## Crystals of space group P222_1 that contain sulfur and their calculated effective electron mass, effective hole mass and lattice parameter a

Calculations with PBEsol in VASP yielded the effective electron mass, effective hole mass and lattice parameter a of 6 crystals of space group P222_1 that contain sulfur, which are listed below.

```
crystal,electron mass (mₑ),hole mass (mₑ),a (Å)
Ga2AgAuS4,0.1,0.21,5.60
AlGaAg2S4,0.2,0.51,5.64
MgZnCd2S4,0.2,0.41,5.68
AlInAu2S4,0.2,1.04,5.75
ScInAg2S4,0.3,1.79,5.77
Mg4HfTiS8,1.1,0.71,7.44
```

The lattice parameter a ranges from 5.60 Å for Ga2AgAuS4 to 7.44 Å for Mg4HfTiS8. Crystals with a larger effective electron mass tend to have a larger lattice parameter a as well. The 3 crystals that contain silver have a mean lattice parameter a of 5.67 Å, compared with 6.29 Å for the remainder.